### Films that contain aluminium compared by density of states near the Fermi level and work function

For a first look at films that contain aluminium, the table shows the density of states near the Fermi level and work function of 8 of them, as calculated with r2SCAN+SOC in the unnamed code. Keep in mind that the structures were first relaxed with PBEsol, and only then were the values calculated with another method.

| crystal | crystal structure | film | DOS within 0.2 eV of the Fermi level (states/eV per atom) | work function (eV) |
|---|---|---|---|---|
| MgAl3Si2(010) | – | 7 Å, Si at the surface | 0.3 | 3.88 |
| MgAl3In2(010) | – | 7 Å, In at the surface | 0.4 | 3.84 |
| Al2RhOs(110) | Heusler | 8.4 Å | 0.5 | 4.86 |
| Al4CuW(110) | Cmme | 6.7 Å | 0.6 | 4.32 |
| TiAlRu2(110) | Heusler | 8.5 Å | 0.6 | 4.60 |
| Ti6Al5Ga(001) | C2/m | 11.8 Å | 0.8 | 4.16 |
| La2Al2I(11-20) | P6_3/mmc | 4.4 Å | 0.9 | 3.24 |
| NbAlMo(11-20) | P3m1 | 4.5 Å | 1.0 | 4.41 |

Of all the crystals in the table, NbAlMo(11-20) has the highest density of states near the Fermi level, 1.0 states/eV per atom, and MgAl3Si2(010) has the lowest, 0.3 states/eV per atom. If you compare the work function with the density of states near the Fermi level, no clear pattern shows up in this table.